Summary: density, maximum zone-centre phonon frequency without LO shift and lattice parameter a of crystals of space group Imm2 that contain tellurium

Using VASP with PBE, I calculated the density, maximum zone-centre phonon frequency without LO shift and lattice parameter a of 13 crystals of space group Imm2 that contain tellurium, and these are the values. The mean atomic mass is taken from the formula and is not an output of the calculations.

```
crystal      density (g/cm³)  mean atomic mass (u)  max. phonon at Γ, no LO shift (cm⁻¹)   a (Å)
TaNbTeC                10.35                   103                                 458.7  3.1979
Zn5TeSeS3               4.63                    63                                 300.0  4.0062
Zn5TeSe3S               5.01                    72                                 277.2  4.0865
CaZn2TeS2               3.77                    60                                 297.6  4.1059
Zn4HgTeSe4              5.76                    91                                 212.9  4.1890
Zn3Cd2TeSe4             5.29                    86                                 209.1  4.2289
Zn3Te2Se                5.35                    88                                 198.3  4.2735
Zn4CdTe4S               5.30                    92                                 283.1  4.3433
MgZn4Te4Se              4.98                    88                                 291.2  4.3539
Zn4HgTe5                5.92                   110                                 176.6  4.4366
In2Te3                  5.32                   122                                 174.1  4.4651
MgCd2Te2S               4.70                    89                                 289.9  4.4888
ZnCdHgTe3               6.18                   127                                 163.9  4.5784
```

Broadly, the maximum zone-centre phonon frequency without LO shift falls as the lattice parameter a rises across the table, though not in every case. This does not hold for MgCd2Te2S and Zn3Te2Se. With 4.4888 Å against 4.2735 Å, MgCd2Te2S has the larger lattice parameter a, yet its maximum zone-centre phonon frequency without LO shift is higher: 289.9 cm⁻¹ against 198.3 cm⁻¹. Split by whether they contain mercury, the crystals give mean maximum zone-centre phonon frequencies without LO shift of 184.5 cm⁻¹ (the 3 that do) and 277.9 cm⁻¹ (the rest).

Measured volumes are usually slightly smaller than those from PBE, so the densities here are likely slightly too low.